**Calculated band gap and minimum optical phonon frequency of crystals of space group P3m1**

Here 12 crystals of space group P3m1 are set out with their band gap and minimum optical phonon frequency. None of these figures is measured: each was computed with PBEsol in Quantum ESPRESSO.

```
crystal     band gap (eV)  min. optical phonon at Γ (cm⁻¹)
WMoN2                0.00                               93
Zn2HgTe2Se           0.00                               22
AlBP2                0.29                              120
GaInBP3              0.22                               56
YAl2N3               2.13                               76
Cd2AsCl              0.00                               26
MgZnPI               0.78                               59
WSi3C4               0.00                               95
ScAgS2               1.34                               61
Cd3HgSeS3            0.26                               25
TaNbC                0.00                              149
CaZnCdSe3            0.90                               17
```

No crystal in the table exceeds the minimum optical phonon frequency of TaNbC, which is 149 cm⁻¹, and none falls below that of CaZnCdSe3, which is 17 cm⁻¹. Knowing the minimum optical phonon frequency of a crystal in this table tells us little about its band gap.